The following table contains the mean nearest-neighbour distance and density of 9 crystals that contain chromium. None of the values are measured. They were obtained from calculations with BEEF-vdW in VASP 6.6.1. The mean atomic mass is not a result of the calculations. It follows directly from the chemical formula.

```
crystal  structure  mean atomic mass (u)  mean nearest-neighbour distance (Å)  density (g/cm³)
Ta3Cr5      P4/mmm                100.35                                 2.59           11.806
Cr5Mo3      P4/mmm                 68.48                                 2.57            8.570
V2CrFe     Heusler                 52.43                                 2.50            7.247
V3Cr5       P4/mmm                 51.60                                 2.49            7.039
CrNi4         I4/m                 57.35                                 2.48            8.656
Ti3CrN4      Pm-3m                 31.45                                 2.12            5.518
TiCr3N4      Pm-3m                 32.49                                 2.10            5.852
TiCrN2      P4/mmm                 31.97                                 2.10            5.694
CrN      rock salt                 33.00                                 2.09            5.996
```

Crystals with a higher density tend to have a higher mean atomic mass as well, although the relation is not strict. The comparison of CrNi4 with Cr5Mo3 runs against this pattern. Although CrNi4 has a higher density (8.656 g/cm³ versus 8.570 g/cm³), its mean atomic mass of 57.35 u is lower than that of Cr5Mo3 (68.48 u). Among the crystals in the table, Ta3Cr5 has the highest density, at 11.806 g/cm³, and Ti3CrN4 the lowest, at 5.518 g/cm³.